For 11 crystals of space group P3m1, the volume per atom and bulk modulus were calculated with SevenNet-l3i5+D3(BJ) using SevenNet. The results are collected in the following table.

```
crystal          volume per atom (Å³)  bulk modulus (GPa)
GaAlAs2                          22.9                67.2
Ba2Sr3Ta2Nb2O15                  14.0               122.5
CuAgI2                           30.2                35.7
GaIn3Te2Se2                      31.4                23.2
AlIn3P4                          24.2                64.5
Ga3InS4                          22.7                32.9
Pb2I3Br                          40.4                12.7
Sn2I3Br                          38.6                13.3
Zr2Se3S                          24.0                40.5
Zn2Cd5HgSe8                      27.4                51.3
YAlN2                            14.2               138.3
```

The highest bulk modulus in the table belongs to YAlN2 (138.3 GPa), whereas the lowest bulk modulus is found for Pb2I3Br (12.7 GPa). In general, the bulk modulus is lower where the volume per atom is larger. A counterexample is provided by AlIn3P4 and Ga3InS4. The former has the larger volume per atom, 24.2 Å³ as opposed to 22.7 Å³, but the higher bulk modulus, 64.5 GPa as opposed to 32.9 GPa. The 3 crystals that contain aluminium have a mean bulk modulus of 90.0 GPa, compared with 41.5 GPa for the remaining ones.